This table holds calculated bulk modulus and effective hole mass for 6 crystals that contain rubidium. The method is LDA, and the program is VASP.

```
crystal	structure	bulk modulus (GPa)	hole mass (mₑ)
RbYTe2	R-3m	33.55	0.30
RbKIBr	R3m	17.12	1.09
Cs2RbTaSe8	I-42m	23.45	1.04
Rb3ICl2	P-6m2	18.53	1.20
RbKSn2O3	R-3m	33.89	0.16
RbAg3Cl4	Pm-3m	49.32	0.75
```

A higher bulk modulus tends to go with a smaller effective hole mass. Compare Rb3ICl2 with RbKIBr. With 18.53 GPa, Rb3ICl2 has the higher bulk modulus (against 17.12 GPa), yet its effective hole mass of 1.20 mₑ is larger than the 1.09 mₑ of RbKIBr. Of all entries, Rb3ICl2 has the largest effective hole mass (1.20 mₑ) and RbKSn2O3 the smallest (0.16 mₑ).